For 9 crystals of two elements, the density and mean nearest-neighbour distance were determined by calculation. The method was HSE06 and the code was the unnamed code. The mean atomic mass requires no calculation, as it is fixed by the chemical formula.

```
crystal    structure  density (g/cm³)  mean atomic mass (u)  mean nearest-neighbour distance (Å)
InBi          P4/nmm             8.78                 161.9                                 3.10
PtRu3     Cu3Au type            15.16                 124.6                                 2.68
NbMo2    cubic Laves             9.35                  94.9                                 2.77
PtSi2           Pnnm             8.83                  83.8                                 2.38
WP2           Cmc2_1             9.36                  81.9                                 2.26
Al3Pt       P6_3/mmc             7.25                  69.0                                 2.51
GeB             Iba2             5.28                  41.7                                 1.92
CuO         P4_2/mmc             6.07                  39.8                                 1.94
ZnN      zinc blende             5.58                  39.7                                 1.97
```

In broad terms, the mean nearest-neighbour distance tends to be larger where the mean atomic mass is higher. One exception is GeB relative to ZnN. The mean atomic mass is 41.7 u for GeB and 39.7 u for ZnN, but the mean nearest-neighbour distance of GeB, 1.92 Å, is smaller than the 1.97 Å of ZnN. Across the table, the mean nearest-neighbour distance spans from 1.92 Å in GeB up to 3.10 Å in InBi.